This table brings together 10 crystals that contain indium and reports their band gaps, which we compute with HSE03 in VASP 6.6.1. The structures we use had previously been relaxed with a different method, PBEsol. We derive the mean atomic mass from the formula rather than from the calculations.

| crystal | mean atomic mass (u) | band gap (eV) |
|---|---|---|
| InSb (rock salt) | 118.29 | 0.00 |
| In7SbAs5P (R3m) | 95.08 | 0.00 |
| NbInS2 (P-6m2) | 67.96 | 0.00 |
| MgIn4P4O (P-43m) | 62.35 | 0.00 |
| In2O3 (R-3c) | 55.53 | 2.50 |
| YGaInN3 (C2/m) | 52.58 | 1.49 |
| GaInCdO4 (R3m) | 51.56 | 1.99 |
| Y2Sc2InN5 (P1) | 45.26 | 1.57 |
| VInO4 (Cmcm) | 38.29 | 4.40 |
| Al2InBN4 (P3m1) | 29.45 | 2.02 |

A mean band gap of 2.22 eV characterizes the 4 crystals that contain oxygen, while the remaining crystals average 0.85 eV. On the whole, the band gap falls as the mean atomic mass rises: where the mean atomic mass is higher, the band gap is mostly smaller. One exception involves In2O3 and Y2Sc2InN5. Although In2O3 has the higher mean atomic mass, with 55.53 u against 45.26 u, its band gap of 2.50 eV is larger than that of Y2Sc2InN5, 1.57 eV.